**Calculated values of shear modulus and longitudinal speed of sound for crystals that contain tin**

For 12 crystals that contain tin, the table gives the shear modulus and longitudinal speed of sound. The values come from calculations with PET-OMat-S, carried out in UPET 0.3.1.

| crystal | structure | shear modulus (GPa) | longitudinal speed of sound (km/s) |
|---|---|---|---|
| Ag5AuSn2 | Pmm2 | 14.37 | 3.1 |
| Ag12Sn3Sb | Pmm2 | 16.47 | 3.2 |
| InPtSn | P4/mmm | 21.66 | 3.4 |
| GeSnAsP | Cm | 27.94 | 4.0 |
| MgSnPbS3 | P3m1 | 28.65 | 4.3 |
| In2CdSnP4 | I-42m | 31.19 | 4.6 |
| V4GeSn3 | P2/m | 31.46 | 4.4 |
| Ni3Sn2Bi2 | Cm | 32.69 | 3.6 |
| CoNiAu2Sn4 | P2/m | 37.14 | 3.7 |
| Zr10CuAuSn6 | P-31m | 60.86 | 4.8 |
| SnO2 | Pbcn | 77.18 | 6.3 |
| HfNiSn | half-Heusler | 77.99 | 4.8 |

Among these crystals, SnO2 reaches the highest longitudinal speed of sound. The crystal with the lowest longitudinal speed of sound is Ag5AuSn2. As a rule, a higher longitudinal speed of sound goes with a higher shear modulus, though the rule need not hold for every pair. MgSnPbS3 and Ni3Sn2Bi2 form an exception. The longitudinal speed of sound of MgSnPbS3 (4.3 km/s) is higher than that of Ni3Sn2Bi2 (3.6 km/s). Even so, the shear modulus of MgSnPbS3 (28.65 GPa) is lower than that of Ni3Sn2Bi2 (32.69 GPa).